Crystals that contain tellurium: Fermi velocity, maximum atomic spin moment, density and mean nearest-neighbour distance

For 8 crystals that contain tellurium we calculated the Fermi velocity, maximum atomic spin moment, density and mean nearest-neighbour distance with PBE, using GPAW, and collected the results in the table below.

| crystal | structure | mean Fermi velocity (×10⁵ m/s) | max. spin moment of an atom (μB) | density (g/cm³) | mean nearest-neighbour distance (Å) |
|---|---|---|---|---|---|
| KTiTeO | Pmm2 | 1.9 | 0.8 | 3.49 | 2.35 |
| CrNiTe2 | R3m | 3.6 | 3.1 | 5.85 | 2.53 |
| VTe2 | CdI2 type | 2.7 | 0.9 | 6.16 | 2.71 |
| Mn2TeO | P-6m2 | 2.5 | 3.8 | 6.37 | 2.46 |
| MnCrTe2 | P4/mmm | 5.7 | 4.0 | 6.41 | 2.86 |
| MnCdTe2 | P-3m1 | 3.7 | 4.2 | 6.60 | 2.95 |
| MnCdTe2 | P4/mmm | 5.9 | 4.2 | 6.61 | 2.98 |
| MnNiTeSe | P3m1 | 4.0 | 3.6 | 7.09 | 2.62 |

On average, the maximum atomic spin moment is 4.0 μB for the 5 crystals that contain manganese, and 1.6 μB for the rest. Across the table, a larger maximum atomic spin moment tends to go with a larger mean nearest-neighbour distance. Mn2TeO and VTe2 go against this tendency. Mn2TeO has the larger maximum atomic spin moment of the two (3.8 μB against 0.9 μB), yet its mean nearest-neighbour distance (2.46 Å) is smaller than that of VTe2 (2.71 Å).